Density and volume per atom across crystals that contain silver

Table of density and volume per atom for 16 crystals that contain silver. The calculations were done in Quantum ESPRESSO with PBEsol. The column for mean atomic mass is just taken from the formula, no calculation involved.

```
crystal    structure  density (g/cm³)  mean atomic mass (u)  volume per atom (Å³)
K2AgSbCl6      Fm-3m            3.004                 52.05                  28.8
KAgH2O2           Pm            3.833                 30.16                  13.1
Li3Ag2        P4/mmm            5.009                 47.31                  15.7
Mg2Ag2CO         R3m            5.446                 48.73                  14.9
CaZnAg          C2/m            5.606                 71.11                  21.1
CrAgF3        I4/mcm            5.649                 43.37                  12.8
Al3Ni2Ag      P4/mmm            6.469                 51.03                  13.1
Ag2I3           R-3c            6.522                119.29                  30.4
NbAg3O4         C2/c            6.710                 60.06                  14.9
MnCoAg2O4      P-3m1            7.475                 49.20                  10.9
SrAg4SbP         R3m            7.661                 95.98                  20.8
Ag2F       CdI2 type            9.029                 78.25                  14.4
AgSn          P4/mmm            9.031                113.29                  20.8
Ag6AsP        P4/mmm            9.412                 94.14                  16.6
NiAg2Sn       Pmn2_1           10.174                 98.29                  16.0
GaInAg6       P4/mmm           10.215                103.97                  16.9
```

The volume per atom runs from 10.9 Å³ for MnCoAg2O4 up to 30.4 Å³ for Ag2I3. There is a general tendency for a larger volume per atom to come with a higher mean atomic mass. Compare K2AgSbCl6 with NiAg2Sn: volume per atom is 28.8 Å³ and 16.0 Å³, mean atomic mass is 52.05 u and 98.29 u. So K2AgSbCl6 has the larger volume per atom but the lower mean atomic mass. If we group the 4 crystals that contain oxygen on their own, their volume per atom averages 13.4 Å³. The others average 18.9 Å³. With volume per atom values of 15.7 Å³ and 16.0 Å³, Li3Ag2 and NiAg2Sn are almost level, yet their mean atomic masses differ clearly (47.31 u against 98.29 u). One caveat: calculations of this type can't tell whether all of these crystals can be made, and some are only on paper.